Point defects in crystals that contain tin: calculated density of states near the Fermi level, outward shift of the neighbours and defect formation energy

For 11 point defects in crystals that contain tin, the table lists the density of states near the Fermi level, outward shift of the neighbours and defect formation energy as computed with PBEsol. I ran all calculations in VASP.

```
crystal,crystal structure,defect,DOS within 0.4 eV of the Fermi level (states/eV per atom),mean outward shift of neighbours (Å),defect formation energy (eV)
GeSn,P-3m1,"Sn vacancy (next to 4 Ge), cell of 31 atoms",0.235,-0.4,2.4
ZnSnAs2,R3m,"Zn vacancy, cell of 27 atoms",0.216,-0.3,2.0
Sn,P6_3/mmc,"Sn vacancy (site 1 of 2), cell of 31 atoms",0.321,-0.6,1.8
Si5GeSnC5,P3m1,"Ge-on-C antisite (site 2 of 5), cell of 36 atoms",0.155,0.3,1.7
Sn4Te3SeS4,Cm,"Se-on-Sn antisite (next to 4 S, 1 Se and 1 Te), cell of 24 atoms",0.219,0.0,1.7
Ni3Sn,Cu3Au type,"Sn-on-Ni antisite, cell of 32 atoms",0.550,0.1,1.3
HfSnSe2S2,–,"Sn-on-S antisite, sheet, cell of 36 atoms",0.120,0.0,1.1
SnTe2,Fd-3m,"Sn-on-Te antisite, cell of 24 atoms",0.516,0.1,0.0
SnSb,rock salt,"Sb-on-Sn antisite, cell of 32 atoms",0.469,0.0,0.0
SnGeSiC,P6_3mc,"C vacancy, cell of 31 atoms",0.166,-0.7,-0.3
Si3Sn2,R3m,"Si vacancy (site 1 of 6), cell of 29 atoms",0.224,-0.5,-0.7
```

The Sn-on-Ni antisite in Ni3Sn shows the highest density of states near the Fermi level in the table, 0.550 states/eV per atom, while the Sn-on-S antisite in HfSnSe2S2 shows the lowest, 0.120 states/eV per atom. The density of states near the Fermi level does not follow the outward shift of the neighbours in any clear way here. I find a mean density of states near the Fermi level of 0.182 states/eV per atom for the 3 crystals that contain silicon, and of 0.331 states/eV per atom for all others.